**Point defects in crystals that contain nickel, distance to the site's neighbours and change in volume per atom from calculation**

Table contents: distance to the site's neighbours and change in volume per atom of 12 point defects in crystals that contain nickel, from PBE calculations performed with VASP 6.6.1.

| crystal | crystal structure | defect | mean distance to neighbours (Å) | change in volume (%) |
|---|---|---|---|---|
| Ni2Ge | Pnma | 25% Si | 2.455 | -1.8 |
| Ti2CdNiO6 | R3 | Ag-doped, cell of 40 atoms | 2.337 | -0.3 |
| FeNi3 | Cu3Au type | Cr-doped, cell of 32 atoms | 2.517 | 0.1 |
| FeCo3Ni3Pt | P4mm | 16.7% Cu, −1.5% biaxial strain in the (001) plane | 2.521 | 0.2 |
| NiPd5Te6 | P-3m1 | 5.56% Bi | 2.868 | 0.3 |
| Zn2Ni3O8 | P6_3mc | F-doped, cell of 26 atoms | 2.019 | 0.8 |
| Al6Co2Ni3Ir | I4/mmm | Rh-doped, cell of 24 atoms | 2.545 | 0.8 |
| Ni2PtIrSi4 | Pm | 12.5% Pd, −1% biaxial strain in the (100) plane | 2.644 | 0.9 |
| NiRu | R-3m | Pt-doped, cell of 32 atoms | 2.655 | 1.1 |
| KNiF3 | cubic perovskite | Fe-doped, cell of 30 atoms | 2.038 | 1.4 |
| NbAl2Ni | I-4m2 | Sn-doped, cell of 36 atoms | 2.840 | 1.5 |
| BaNiS2 | P4/nmm | 25% Al | 2.364 | 3.6 |

- No correlation between distance to the site's neighbours and change in volume per atom can be identified from these values.
- Distance to the site's neighbours is almost the same for Ag-doped Ti2CdNiO6 and BaNiS2 with 25% Al (2.337 Å, 2.364 Å), whereas their change in volume per atom values are -0.3 % and 3.6 %.
- The change in volume per atom ranges from -1.8 % for Ni2Ge with 25% Si to 3.6 % for BaNiS2 with 25% Al.